# On the ionisation energy and minimum direct gap of films that contain antimony

The following table gives calculated values of the ionisation energy and minimum direct gap for 11 films that contain antimony. All calculations were carried out with PBEsol in VASP 6.6.1. The crystal structures had been relaxed beforehand with PBE.

| crystal | crystal structure | film | ionisation energy (eV) | minimum direct gap (eV) |
|---|---|---|---|---|
| BaSb2O6(11-20) | P-31m | 10.8 Å | 7.009 | 2.119 |
| Al2SbAs(11-20) | R3m | 8.5 Å | 5.092 | 1.271 |
| InSb(11-20) | wurtzite | 4.7 Å | 5.049 | 1.377 |
| Al5SbAs3P(010) | Imm2 | 8.2 Å | 5.016 | 1.111 |
| B2SbAs(11-20) | P3m1 | 7.1 Å | 5.008 | 1.051 |
| AlGa2SbAs2(100) | I-4m2 | 4.2 Å | 5.004 | 1.009 |
| GaIn2SbAs2(100) | Imm2 | 8.8 Å | 4.873 | 0.828 |
| Ga3SbAs2(11-20) | P3m1 | 8.4 Å | 4.823 | 0.899 |
| AlInSbAs(11-20) | P3m1 | 19.7 Å | 4.820 | 0.356 |
| In3SbP2(100) | I-4m2 | 6.6 Å | 4.730 | 0.597 |
| Ga2BiSb(110) | I-42d | 8.9 Å | 4.321 | 0.429 |

The highest ionisation energy in the table was that of BaSb2O6(11-20), 7.009 eV, and the lowest was that of Ga2BiSb(110), 4.321 eV. In most cases, a crystal with a larger minimum direct gap than another also had a higher ionisation energy. One exception was InSb(11-20): its minimum direct gap was larger than that of Al2SbAs(11-20) (1.377 eV against 1.271 eV), yet its ionisation energy, 5.049 eV, was lower than the 5.092 eV of Al2SbAs(11-20).